The maximum atomic spin moments of 16 crystals that contain tin were computed with LDA in GPAW. The table collects the results. The crystal structures had been relaxed beforehand with PBE+D3(BJ). Mean atomic masses are taken from the formulas, not from the calculations.

<table>
<tr><th>crystal</th><th>structure</th><th>mean atomic mass (u)</th><th>max. spin moment of an atom (μB)</th></tr>
<tr><td>VSnTe4</td><td>P3m1</td><td>113.34</td><td>1.493</td></tr>
<tr><td>VSnSe4</td><td>P3m1</td><td>80.92</td><td>1.173</td></tr>
<tr><td>VSnSe4</td><td>C2/m</td><td>80.92</td><td>0.385</td></tr>
<tr><td>Ti2VSnSe8</td><td>P-3m1</td><td>74.76</td><td>1.062</td></tr>
<tr><td>VSn2Se4S2</td><td>Cm</td><td>74.26</td><td>0.854</td></tr>
<tr><td>ReSnS4</td><td>P2_1/m</td><td>72.19</td><td>0.348</td></tr>
<tr><td>VSn2Se3S3</td><td>P3m1</td><td>69.05</td><td>1.097</td></tr>
<tr><td>VSnSe2S2</td><td>P2/m</td><td>65.29</td><td>0.589</td></tr>
<tr><td>VSnSe2S2</td><td>C2/m</td><td>65.29</td><td>0.396</td></tr>
<tr><td>VSnSe2S2</td><td>P3m1</td><td>65.29</td><td>1.063</td></tr>
<tr><td>TaVSnS6</td><td>P312</td><td>60.33</td><td>0.881</td></tr>
<tr><td>VSn4SeS9</td><td>P3m1</td><td>59.55</td><td>1.096</td></tr>
<tr><td>VSn3SeS7</td><td>P3m1</td><td>59.21</td><td>1.090</td></tr>
<tr><td>VSnSeS3</td><td>P3m1</td><td>57.47</td><td>1.083</td></tr>
<tr><td>VMo2SnS8</td><td>P-6m2</td><td>51.50</td><td>0.437</td></tr>
<tr><td>VSnS4</td><td>P-3m1</td><td>49.65</td><td>0.985</td></tr>
</table>

The mean atomic mass shows no clear trend with the maximum atomic spin moment.

Some of these crystals exist only on paper. The calculations do not show whether all of them can be made.